The following table contains the densities of states near the Fermi level of 11 crystals of space group P4/mmm. These values were obtained by calculation with WC, run in GPAW. Before these calculations, the structures had been relaxed using r2SCAN. The mean atomic mass did not come from the calculations. It was obtained directly from the formula of each crystal.

| crystal | mean atomic mass (u) | DOS within 0.2 eV of the Fermi level (states/eV per atom) |
|---|---|---|
| Al4CoPtRu2 | 70.5 | 0.425 |
| Li5TiAs2N | 27.4 | 0.155 |
| Li5HfAs2N | 41.9 | 0.098 |
| SrYFe2O5 | 40.9 | 0.434 |
| Al4CoPtRh2 | 71.0 | 0.466 |
| Li5ZrAs2N | 32.2 | 0.103 |
| NbFePb2O6 | 65.9 | 0.303 |
| SrLuFe2O5 | 50.5 | 0.437 |
| BiSb | 165.4 | 0.579 |
| NaLaPb2O6 | 67.2 | 0.208 |
| Ba2NbFeO6 | 51.9 | 0.260 |

Of the crystals in the table, BiSb had the highest density of states near the Fermi level, at 0.579 states/eV per atom, and Li5HfAs2N the lowest, at 0.098 states/eV per atom. A higher density of states near the Fermi level was usually found in the crystals whose mean atomic mass was higher.

One exception was NaLaPb2O6, whose mean atomic mass of 67.2 u was higher than the 40.9 u of SrYFe2O5, while its density of states near the Fermi level, 0.208 states/eV per atom, was lower than that of SrYFe2O5, 0.434 states/eV per atom. Another such case was found for Al4CoPtRu2 and SrLuFe2O5. Of the two, Al4CoPtRu2 had the higher mean atomic mass, at 70.5 u compared with 50.5 u for SrLuFe2O5, but its density of states near the Fermi level was lower, at 0.425 states/eV per atom against 0.437 states/eV per atom.